Point defects in crystals that contain iridium compared by distance to the site's neighbours, change in volume per atom and density of states near the Fermi level

The following table brings together 7 point defects in crystals that contain iridium, with distance to the site's neighbours, change in volume per atom and density of states near the Fermi level for each, as calculated with PBEsol in the unnamed program.

```
crystal  crystal structure                      defect  mean distance to neighbours (Å)  change in volume (%)  DOS within 0.4 eV of the Fermi level (states/eV per atom)
IrO2              P4_2/mnm  Sr-doped, cell of 24 atoms                           2.2599                  5.60                                                       0.55
Ir3Si               I4/mcm                    12.5% Ge                           2.5500                  0.51                                                       0.59
Cr3Ir                Pm-3n  Pt-doped, cell of 32 atoms                           2.5878                  0.22                                                       1.35
IrRu                    Cm  Mo-doped, cell of 30 atoms                           2.6943                  0.36                                                       0.89
NbIr3           Cu3Au type                    4.17% Co                           2.7126                 -0.71                                                       0.47
Ir                     fcc                    1.85% Ag                           2.7463                  0.26                                                       0.92
AlInIr6             P4/mmm  Pd-doped, cell of 32 atoms                           2.7911                  0.08                                                       0.95
```

There is a general trend linking the two properties. Crystals whose change in volume per atom is larger mostly have a distance to the site's neighbours that is smaller. Mo-doped IrRu and Pt-doped Cr3Ir go against the tendency: Mo-doped IrRu has the larger change in volume per atom of the two (0.36 % against 0.22 %), while its distance to the site's neighbours is larger (2.6943 Å against 2.5878 Å). Of all the crystals listed, Sr-doped IrO2 has the largest change in volume per atom, namely 5.60 %, and NbIr3 with 4.17% Co the smallest, namely -0.71 %.